Lattice parameter a, band gap and density for a set of crystals of space group Pa-3

For each of 6 crystals of space group Pa-3, the table lists the lattice parameter a, band gap and density. These are computed values, obtained with optB88-vdW as implemented in VASP.

```
crystal,a (Å),band gap (eV),density (g/cm³)
PdSb2,6.5809,0.00,8.155
PtSb2,6.5709,0.00,10.268
PdSe2,6.2782,0.00,7.096
PdTe2,6.7044,0.00,7.971
PdS2,5.9632,0.00,5.342
RuSe2,6.0235,0.25,7.872
```

In most cases, the crystals with a larger lattice parameter a are also those with a higher density. One exception is PdTe2. Its lattice parameter a is larger than that of PtSb2 (6.7044 Å against 6.5709 Å), and still its density, at 7.971 g/cm³, is lower than that of PtSb2, at 10.268 g/cm³. Of the crystals in the table, PdTe2 has the largest lattice parameter a (6.7044 Å) and PdS2 the smallest (5.9632 Å). The series PdS2 5.9632 Å, PdSe2 6.2782 Å, PdTe2 6.7044 Å replaces one element by the next heavier member of its group each time. The lattice parameter a grows with every replacement.